We calculated the density, formation energy and volume per atom of 7 crystals of space group C2/m that contain molybdenum with PET-OMAD-S, using UPET. The results are shown in the table below. The mean atomic mass is given for reference. It follows from the formula and is not something the calculations produce.

<table>
<tr><th>crystal</th><th>mean atomic mass (u)</th><th>density (g/cm³)</th><th>formation energy (eV/atom)</th><th>volume per atom (Å³)</th></tr>
<tr><td>HfMo5N6</td><td>61.9</td><td>10.17</td><td>-0.77</td><td>10.101</td></tr>
<tr><td>Ta6Mo</td><td>168.8</td><td>16.21</td><td>-0.06</td><td>17.295</td></tr>
<tr><td>TiMo5N6</td><td>51.0</td><td>8.70</td><td>-0.81</td><td>9.726</td></tr>
<tr><td>VMoSi4</td><td>43.2</td><td>5.56</td><td>-0.57</td><td>12.899</td></tr>
<tr><td>W3Mo2</td><td>148.7</td><td>15.86</td><td>0.00</td><td>15.566</td></tr>
<tr><td>W6Mo</td><td>171.3</td><td>18.17</td><td>0.00</td><td>15.657</td></tr>
<tr><td>ZrMo5N6</td><td>54.6</td><td>8.94</td><td>-0.76</td><td>10.137</td></tr>
</table>

Look at the series TiMo5N6 -0.81 eV/atom, ZrMo5N6 -0.76 eV/atom, HfMo5N6 -0.77 eV/atom. The crystals share all elements but one, and that one moves down a group. The formation energy changes along the way, but not always in the same direction. The volume per atom and the formation energy tend to go together here. In most cases, a crystal whose volume per atom is larger also has a formation energy that is higher, although there can be exceptions. One exception is given by Ta6Mo and W3Mo2, with values of volume per atom of 17.295 Å³ and 15.566 Å³ and values of formation energy of -0.06 eV/atom and 0.00 eV/atom. Here the crystal with the larger volume per atom, Ta6Mo, has the lower formation energy. We can split the table into two groups. The 3 crystals that contain nitrogen have an average formation energy of -0.78 eV/atom, and the other crystals average -0.16 eV/atom.